## Defect formation energy, gap between filled and empty levels and maximum shift of a host atom computed for point defects in crystals that contain tungsten

This section treats 6 point defects in crystals that contain tungsten. The table gives their defect formation energy, gap between filled and empty levels and maximum shift of a host atom, each computed with PBE+D3(BJ) in GPAW 26.7.0.

\begin{tabular}{lrrrrr}
\hline
crystal & crystal structure & defect & defect formation energy (eV) & gap between filled and empty levels (eV) & max. shift of a host atom (Å) \\
\hline
W3MoS8 & Pmm2 & Mo-on-W antisite (site 1 of 3), cell of 24 atoms & -0.16 & 0.795 & 0.01 \\
W2SeS3 & P3m1 & Se-on-S antisite (site 2 of 3), cell of 24 atoms & 0.62 & 0.806 & 0.03 \\
W2MoSe2S4 & P3m1 & Se vacancy (site 1 of 2), cell of 35 atoms & 2.80 & 0.199 & 0.09 \\
WTeS & P-6m2 & Te vacancy, cell of 23 atoms & 1.92 & 0.000 & 0.19 \\
W4Se3S5 & P3m1 & Se vacancy (site 2 of 3), cell of 35 atoms & 2.83 & 0.031 & 0.07 \\
WMoSe4 & P-6m2 & Mo vacancy, −1.2\% biaxial strain in the (0001) plane, cell of 23 atoms & 5.21 & 0.000 & 0.08 \\
\hline
\end{tabular}

For the defect formation energy, the Mo vacancy in WMoSe4 marks the upper end of the table at 5.21 eV, and the Mo-on-W antisite in W3MoS8 marks the lower end at -0.16 eV. As a rule, though not without exception, the crystals with the higher defect formation energy show the smaller gap between filled and empty levels. Compare the Se vacancy in W4Se3S5 with the Te vacancy in WTeS. The defect formation energy of the Se vacancy in W4Se3S5 is higher (2.83 eV against 1.92 eV), while its gap between filled and empty levels is larger (0.031 eV against 0.000 eV). All defects here carry no charge. Their energies assume that atoms are exchanged with the pure elements.